The table lists density of states near the Fermi level, maximum atomic spin moment and work function for 9 films that contain iridium. All values were calculated with PBEsol in Quantum ESPRESSO.

\begin{tabular}{lrrrrr}
\hline
crystal & crystal structure & film & DOS within 0.2 eV of the Fermi level (states/eV per atom) & max. spin moment of an atom (μB) & work function (eV) \\
\hline
TiAlCuIr(110) & – & 8 Å, Ti at the surface & 0.619 & 0.052 & 4.252 \\
CdCoIrSi(110) & P4mm & 8.0 Å & 0.740 & 0.722 & 4.775 \\
Al2FeIr(110) & Heusler & 8.3 Å & 0.905 & 2.210 & 4.874 \\
CoIrRu(0001) & – & 13 Å, Co at the surface & 1.263 & 1.881 & 4.965 \\
FeCoIr(0001) & – & 12 Å, Ir at the surface & 1.266 & 2.211 & 5.317 \\
CoIr(001) & C2/m & 17.3 Å & 1.401 & 1.714 & 5.194 \\
NiPt2Ir(010) & – & 8 Å, Ni at the surface & 1.431 & 0.398 & 5.213 \\
CoPt2Ir(010) & – & 8 Å, Co at the surface & 1.495 & 2.010 & 5.104 \\
NiPtIr(0001) & – & 13 Å, Ir at the surface & 1.530 & 0.838 & 5.648 \\
\hline
\end{tabular}

The work function follows the density of states near the Fermi level in most cases. A higher density of states near the Fermi level tends to mean a larger work function. Compare CoPt2Ir(010) with FeCoIr(0001). CoPt2Ir(010) has the higher density of states near the Fermi level (1.495 states/eV per atom against 1.266 states/eV per atom), but its work function is smaller (5.104 eV against 5.317 eV). The highest density of states near the Fermi level is that of NiPtIr(0001), at 1.530 states/eV per atom. The lowest density of states near the Fermi level is that of TiAlCuIr(110), at 0.619 states/eV per atom.